# Elastic constants C13 of crystals that contain selenium

We calculated the elastic constants C13 of 11 crystals that contain selenium with PET-OMat-S, using UPET 0.3.1, and collected the results in the table below. No calculation was needed for the mean atomic mass. It is fixed by each formula.

```
crystal      structure  mean atomic mass (u)  C13 (GPa)
Cu4SeC4S3N4        R3m                    33         28
ZnHg3Se3S          R3m                   117         28
BeCd2Te2Se       I-4m2                    95         36
NbCu3Se4         I-42m                    75         58
ZnHgSe2         P6_3mc                   106         31
Ba2CuWSe6         I4/m                   100         28
Zn8Te3Se4S        P3m1                    78         29
HgPb4Se5        I4/mmm                   142         25
K5AgSe3          P-62m                    60          0
Zn3BeSeS3         P3m1                    48         37
Li2NbVSe6         P4/m                    63         49
```

Of all entries, NbCu3Se4 has the highest elastic constant C13 (58 GPa) and K5AgSe3 the lowest elastic constant C13 (0 GPa). The mean atomic mass does not follow the elastic constant C13 in any clear way.